# Computed band gaps of crystals that contain indium

This table lists the band gaps of 17 crystals that contain indium, as calculated with HSEsol in the unnamed code. Relaxation of the structures had been done with PBEsol in advance. The mean atomic mass is not a calculated result but follows from the formula.

\begin{tabular}{lrr}
\hline
crystal & mean atomic mass (u) & band gap (eV) \\
\hline
In2AsN (R3m) & 79.64 & 0.000 \\
InN (Pa-3) & 64.41 & 0.000 \\
In3AsPN (P3m1) & 77.39 & 0.000 \\
InAgTeO (P3m1) & 91.57 & 0.000 \\
InAs (Pa-3) & 94.87 & 0.000 \\
InP (Pa-3) & 72.90 & 0.260 \\
InCuTe2 (I-42d) & 108.39 & 0.913 \\
Al3In2Sb5 (R3m) & 91.94 & 1.234 \\
Al2GaIn3As3P3 (Cm) & 65.49 & 1.257 \\
ScAlGa4In2Se12 (P1) & 76.41 & 1.269 \\
Ba2InPO6 (P4/mmm) & 51.64 & 1.420 \\
Ba2TaInO6 (P4/mmm) & 66.64 & 1.784 \\
AlGa2In3P6 (C2) & 58.06 & 2.004 \\
YSc2In2N5 (C2/m) & 47.85 & 2.468 \\
LuGa4In3O12 (R3) & 49.52 & 3.455 \\
Al2InN3 (P-3m1) & 35.13 & 3.785 \\
Li2LuInO4 (I-4m2) & 45.96 & 4.032 \\
\hline
\end{tabular}

In most cases, the crystals whose band gap is larger have a lower mean atomic mass. One exception is Al3In2Sb5: its band gap is larger than that of InN (1.234 eV against 0.000 eV), yet its mean atomic mass is higher (91.94 u against 64.41 u). The 4 crystals that contain arsenic have a mean band gap of 0.314 eV, the others one of 1.740 eV.